Calculated distance to the site's neighbours, maximum gap near the Fermi level and maximum atomic spin moment for point defects in crystals that contain manganese

This table records the distance to the site's neighbours, maximum gap near the Fermi level and maximum atomic spin moment obtained for 9 point defects in crystals that contain manganese. All values were calculated with PBE in VASP.

```json
[
  {"crystal": "Mn3Zn2O8", "crystal structure": "P6_3mc", "defect": "Al-doped, cell of 26 atoms", "mean distance to neighbours (Å)": 1.8172, "max. gap near the Fermi level (eV)": 0.6, "max. spin moment of an atom (μB)": 2.6},
  {"crystal": "CaMnO3", "crystal structure": "Pnma", "defect": "8.33% N", "mean distance to neighbours (Å)": 1.8244, "max. gap near the Fermi level (eV)": 0.3, "max. spin moment of an atom (μB)": 2.7},
  {"crystal": "Ti3MnO8", "crystal structure": "P6_3mc", "defect": "Ta-doped, cell of 24 atoms", "mean distance to neighbours (Å)": 2.0055, "max. gap near the Fermi level (eV)": 1.0, "max. spin moment of an atom (μB)": 3.6},
  {"crystal": "YMn2O4", "crystal structure": "C2/c", "defect": "25% Fe", "mean distance to neighbours (Å)": 2.0115, "max. gap near the Fermi level (eV)": 0.4, "max. spin moment of an atom (μB)": 4.4},
  {"crystal": "MgTi2MnO6", "crystal structure": "R3", "defect": "Sc-doped, cell of 40 atoms", "mean distance to neighbours (Å)": 2.1179, "max. gap near the Fermi level (eV)": 1.1, "max. spin moment of an atom (μB)": 4.1},
  {"crystal": "MnCO3", "crystal structure": "R-3c", "defect": "Ni-doped, cell of 40 atoms", "mean distance to neighbours (Å)": 2.1290, "max. gap near the Fermi level (eV)": 1.2, "max. spin moment of an atom (μB)": 4.5},
  {"crystal": "K2MnTe2", "crystal structure": "Ibam", "defect": "25% Sb", "mean distance to neighbours (Å)": 2.6738, "max. gap near the Fermi level (eV)": 0.3, "max. spin moment of an atom (μB)": 4.0},
  {"crystal": "Mg3MnTe4", "crystal structure": "P-4m2", "defect": "Sb-doped, cell of 32 atoms", "mean distance to neighbours (Å)": 3.0400, "max. gap near the Fermi level (eV)": 0.2, "max. spin moment of an atom (μB)": 4.2},
  {"crystal": "CsMnI3", "crystal structure": "P6_3/mmc", "defect": "K-doped, cell of 30 atoms", "mean distance to neighbours (Å)": 4.1953, "max. gap near the Fermi level (eV)": 1.8, "max. spin moment of an atom (μB)": 4.3}
]
```

As a tendency, the maximum atomic spin moment was larger for crystals with a larger distance to the site's neighbours. K2MnTe2 with 25% Sb was an exception when compared with YMn2O4 with 25% Fe. Its distance to the site's neighbours was larger, 2.6738 Å against 2.0115 Å, and yet its maximum atomic spin moment was smaller, 4.0 μB against 4.4 μB.